Crystals that contain cadmium: effective electron mass and effective hole mass

For 9 crystals that contain cadmium I calculated the effective electron mass and effective hole mass with mBJ, using VASP. The results are in the table below. All structures come from an earlier relaxation with r2SCAN.

| crystal | structure | electron mass (mₑ) | hole mass (mₑ) |
|---|---|---|---|
| InCdAsS | R3m | 0.117 | 0.22 |
| Cd2Hg2SeS3 | P3m1 | 0.156 | 0.37 |
| CdHgS2 | R3m | 0.167 | 0.38 |
| RbCdP | P4/nmm | 0.312 | 0.67 |
| Ga2CdS4 | I-4 | 0.304 | 0.71 |
| CdAgAuSiS4 | I-4 | 0.260 | 1.13 |
| MgCdO2 | Pmmn | 0.349 | 1.43 |
| MgCdWGeO6 | R3 | 1.877 | 1.81 |
| Zn3CdSi2Ge2O12 | P1 | 0.363 | 2.41 |

Effective electron mass ranges from 0.117 mₑ for InCdAsS up to 1.877 mₑ for MgCdWGeO6. On the whole, effective hole mass rises with effective electron mass in this table, with some exceptions. One case against the trend: for RbCdP the effective electron mass is 0.312 mₑ and the effective hole mass is 0.67 mₑ, for CdAgAuSiS4 the effective electron mass is 0.260 mₑ and the effective hole mass is 1.13 mₑ. The larger effective electron mass here comes with the smaller effective hole mass. The 3 crystals that contain oxygen have a mean effective electron mass of 0.863 mₑ. The others average 0.219 mₑ.